Computed outward shift of the neighbours and maximum shift of a host atom for point defects in crystals that contain aluminium

Listed below are the outward shift of the neighbours and maximum shift of a host atom of 14 point defects in crystals that contain aluminium. All values are calculated, with LDA as the method and VASP as the program.

```
crystal      crystal structure                                                defect  mean outward shift of neighbours (Å)  max. shift of a host atom (Å)
AlGa2In2As5                 Cm     Al-on-Ga antisite (site 2 of 2), cell of 30 atoms                                  0.01                           0.01
Al6As5P                   P3m1      P-on-As antisite (site 4 of 5), cell of 36 atoms                                 -0.06                           0.06
Hf2TiAlC4                 Pmmm                   Hf-on-Ti antisite, cell of 32 atoms                                  0.06                           0.07
Al5GaSb6                  P3m1     Al-on-Sb antisite (site 1 of 6), cell of 48 atoms                                 -0.05                           0.08
Sc2AlN3                   C2/m     Al-on-Sc antisite (site 1 of 2), cell of 36 atoms                                 -0.07                           0.09
Hf2Al3Au                  R-3m                   Al-on-Hf antisite, cell of 24 atoms                                  0.01                           0.10
MnAlFe2                Heusler                          Al vacancy, cell of 31 atoms                                 -0.09                           0.11
ZnAl2O4                 spinel                   Al-on-Zn antisite, cell of 28 atoms                                 -0.11                           0.12
Ta2NbAl9                  C2/m            Al vacancy (site 2 of 4), cell of 23 atoms                                 -0.05                           0.13
YSc2AlN4                  P2/m                          Al vacancy, cell of 31 atoms                                  0.23                           0.25
Al3Sb2As                  Imm2  Al vacancy (next to 2 As and 2 Sb), cell of 29 atoms                                 -0.26                           0.35
AlGa3Sb4                  Pmm2            Ga vacancy (site 1 of 2), cell of 31 atoms                                 -0.38                           0.39
AlGaInSb2P              C222_1                          Ga vacancy, cell of 23 atoms                                 -0.39                           0.42
Al2InSb3                  P3m1            Al vacancy (site 2 of 2), cell of 23 atoms                                 -0.48                           1.85
```

- On the whole, outward shift of the neighbours and maximum shift of a host atom move in opposite directions across the table, although individual crystals depart from this.
- One departure from the trend concerns the Al vacancy in YSc2AlN4 and the P-on-As antisite in Al6As5P. With an outward shift of the neighbours of 0.23 Å, the Al vacancy in YSc2AlN4 lies above the P-on-As antisite in Al6As5P at -0.06 Å, but its maximum shift of a host atom, 0.25 Å, is larger than that of the P-on-As antisite in Al6As5P, 0.06 Å.
- The largest maximum shift of a host atom in the table belongs to the Al vacancy in Al2InSb3 (1.85 Å), the smallest to the Al-on-Ga antisite in AlGa2In2As5 (0.01 Å).
- The 3 crystals that contain indium have a mean maximum shift of a host atom of 0.76 Å, compared with 0.16 Å for the others.